Crystals that contain arsenic: calculated density, band gap and volume per atom

For 13 crystals that contain arsenic, density, band gap and volume per atom were computed using HSE06 in VASP, and the results are collected below.

| crystal | structure | density (g/cm³) | band gap (eV) | volume per atom (Å³) |
|---|---|---|---|---|
| GaBAsP | R3m | 4.59 | 1.4 | 16.9 |
| YAsO3 | R3m | 4.04 | 5.6 | 17.4 |
| ZnSiAsP | P-4 | 4.08 | 1.9 | 20.3 |
| Ga4As3P | P-43m | 5.00 | 1.7 | 22.2 |
| Al8Ga2SbAs5P4 | C2 | 3.63 | 1.9 | 22.3 |
| Cd4SiGe3As4P4 | P1 | 4.94 | 1.3 | 23.5 |
| Al2AgAsSe2 | I-4m2 | 4.52 | 1.9 | 24.2 |
| GaInAsP | P222_1 | 4.98 | 1.2 | 24.2 |
| Ga4SbAs3 | Cmc2_1 | 5.34 | 0.9 | 24.3 |
| CsMg4As2P | P4/mmm | 3.24 | 2.0 | 26.3 |
| MgSnAs2 | I-42d | 4.41 | 1.3 | 27.6 |
| Bi2SbAs5Te6 | Pm | 6.79 | 0.0 | 29.3 |
| InCdAsTe | R3m | 5.66 | 0.4 | 31.5 |

Of all entries, YAsO3 has the largest band gap (5.6 eV) and Bi2SbAs5Te6 the smallest (0.0 eV). Sorting by band gap puts the crystals roughly, but not strictly, in order of falling density. Ga4As3P and MgSnAs2 go against this: Ga4As3P has the larger band gap (1.7 eV against 1.3 eV), yet its density is higher, 5.00 g/cm³ against 4.41 g/cm³.